### Calculated band gap, effective electron mass and effective hole mass for crystals that contain nitrogen

Using SIESTA with PBE+D3(BJ), we computed the band gap, effective electron mass and effective hole mass of 6 crystals that contain nitrogen. The results are listed in the table. For the geometry, structures that had previously been relaxed with PBE were used. The mean atomic mass followed from the formula and was therefore not one of the calculated results.

```
crystal     structure  band gap (eV)  mean atomic mass (u)  electron mass (mₑ)  hole mass (mₑ)
Zn2GeSnN4          Pc           0.96                    47               0.111             0.3
InAlN2         Pmn2_1           1.07                    42               0.175             0.4
Si3Ge3N8         R-3m           1.54                    30               0.323             0.6
Si2Ge3SnN8       R-3m           1.19                    36               0.332             0.7
SiGe5N8          R-3m           2.07                    36               0.426             0.8
Si2GeN4            Pm           3.43                    26               0.454             1.2
```

Si2GeN4 came out with the largest effective electron mass, 0.454 mₑ, and Zn2GeSnN4 with the smallest effective electron mass, 0.111 mₑ. The order of the crystals by effective hole mass matched their order by effective electron mass without a single exception.